**Computed elastic constant C12, shear modulus and formation energy for a set of crystals of space group Pm-3m that contain nitrogen**

Listed below are 15 crystals of space group Pm-3m that contain nitrogen with their elastic constant C12, shear modulus and formation energy, calculated in VASP at the PBEsol level.

```
crystal,C12 (GPa),shear modulus (GPa),formation energy (eV/atom)
Mg3H3N,38.9,73,-0.497
Mg4N,46.8,41,-0.242
Ca3PN,21.2,57,-1.103
V4CN3,148.3,203,-1.032
Ti3InN,154.1,34,-0.999
Sc3TlN,56.1,88,-1.197
Sc3NbN4,109.4,184,-1.950
V3CdN,188.1,51,-0.475
Sc3MoN,87.4,59,-0.598
Y3CdN,44.4,63,-0.965
Zr4C3N,105.8,183,-1.232
Hf4C3N,108.8,205,-1.325
Ti4C3N,123.9,207,-1.212
CdNi3N,151.4,79,-0.165
Mg3GaN,49.3,55,-0.436
```

The shear modulus and the formation energy tend to move in opposite directions: where the shear modulus is higher, the formation energy is mostly lower. The tendency does not hold for CdNi3N compared with Ti3InN. Although the shear modulus of CdNi3N is higher, at 79 GPa against 34 GPa, its formation energy of -0.165 eV/atom is higher than the -0.999 eV/atom of Ti3InN.

The shear modulus of Sc3NbN4, 184 GPa, is close to that of Zr4C3N, 183 GPa. Their formation energies differ clearly: -1.950 eV/atom against -1.232 eV/atom. In Ti4C3N 207 GPa, Zr4C3N 183 GPa, Hf4C3N 205 GPa, only one element changes, down its group, and the shear modulus changes direction along the way.